The table lists volume per atom and effective hole mass for 6 crystals that contain bromine, calculated with PBE in VASP 6.6.1.

```
crystal      structure  volume per atom (Å³)  hole mass (mₑ)
Cu6BrCl5          P31m                20.525             0.8
Li3BrCl2         P-6m2                18.686             0.8
SrLi4Te2Br2     P4/mmm                30.094             1.3
CsLiBrCl           R3m                31.108             1.5
Na2BrF          P4/mmm                21.497             1.6
Ba2MgBr6         P-3m1                35.256             3.6
```

The 3 crystals that contain chlorine have a mean effective hole mass of 1.0 mₑ, the others one of 2.2 mₑ. Crystals with a larger effective hole mass tend to have a larger volume per atom. An exception: Na2BrF has a larger effective hole mass than SrLi4Te2Br2 (1.6 mₑ against 1.3 mₑ), yet its volume per atom is smaller (21.497 Å³ against 30.094 Å³). With PBE, expect volumes slightly above the measured values and densities correspondingly slightly low.